## A table of minimum optical phonon frequency and longitudinal speed of sound for crystals of space group Amm2

Here we have 10 crystals of space group Amm2, and for each one the minimum optical phonon frequency and longitudinal speed of sound were calculated with r2SCAN, using VASP.

| crystal | min. optical phonon at Γ (cm⁻¹) | longitudinal speed of sound (km/s) |
|---|---|---|
| GaIn3Sb4 | 33.3 | 3.7 |
| AlGa3SbP3 | 38.5 | 5.8 |
| In4SbP3 | 41.9 | 4.5 |
| AlB3Sb4 | 48.0 | 5.5 |
| AlIn3SbP3 | 52.1 | 4.9 |
| AlB3As4 | 90.1 | 7.0 |
| Si7Ge | 91.9 | 8.2 |
| Si7C | 106.0 | 9.1 |
| AlB3P4 | 128.6 | 10.0 |
| AlB3N4 | 325.3 | 13.4 |

Of all the crystals here, the minimum optical phonon frequency is highest for AlB3N4 (325.3 cm⁻¹) and lowest for GaIn3Sb4 (33.3 cm⁻¹). The minimum optical phonon frequency and the longitudinal speed of sound go the same way on the whole, in that the higher the one, the higher the other, as a rule rather than without fail. An exception is AlIn3SbP3: its minimum optical phonon frequency is higher than that of AlGa3SbP3 (52.1 cm⁻¹ against 38.5 cm⁻¹), yet its longitudinal speed of sound is lower (4.9 km/s against 5.8 km/s). Of the crystals here, 5 contain antimony. Their mean minimum optical phonon frequency is 42.8 cm⁻¹, against 148.4 cm⁻¹ for the others.